Density of states at the Fermi level, density and lattice parameter a in crystals of space group P3m1 that contain carbon

For 6 crystals of space group P3m1 that contain carbon, the density of states at the Fermi level, density and lattice parameter a given below were obtained from LDA calculations performed in VASP 6.6.1.

<table>
<tr><th>crystal</th><th>DOS at the Fermi level (states/eV per atom)</th><th>density (g/cm³)</th><th>a (Å)</th></tr>
<tr><td>TaNbC</td><td>0.29</td><td>11.7</td><td>3.089</td></tr>
<tr><td>Ta2GeC</td><td>0.59</td><td>11.4</td><td>3.160</td></tr>
<tr><td>Nb2GeC</td><td>0.78</td><td>6.9</td><td>3.156</td></tr>
<tr><td>In2CO</td><td>0.19</td><td>6.7</td><td>3.634</td></tr>
<tr><td>Ga2CO</td><td>0.14</td><td>5.8</td><td>3.272</td></tr>
<tr><td>Si2GeC</td><td>0.26</td><td>3.9</td><td>3.409</td></tr>
</table>

The density of states at the Fermi level of Nb2GeC, 0.78 states/eV per atom, is the highest density of states at the Fermi level in the set. At the other end lies Ga2CO, with 0.14 states/eV per atom. The data show a tendency for the lattice parameter a to be smaller in crystals whose density of states at the Fermi level is higher. Ta2GeC and TaNbC run counter to this trend. The density of states at the Fermi level is 0.59 states/eV per atom for Ta2GeC and 0.29 states/eV per atom for TaNbC, whereas the lattice parameter a is 3.160 Å and 3.089 Å, so that the lattice parameter a of Ta2GeC is larger despite its higher density of states at the Fermi level. The mean density of states at the Fermi level is 0.54 states/eV per atom among the 3 crystals that contain germanium and 0.21 states/eV per atom among the remainder.

LDA typically underestimates volumes slightly relative to measurement and correspondingly overestimates densities.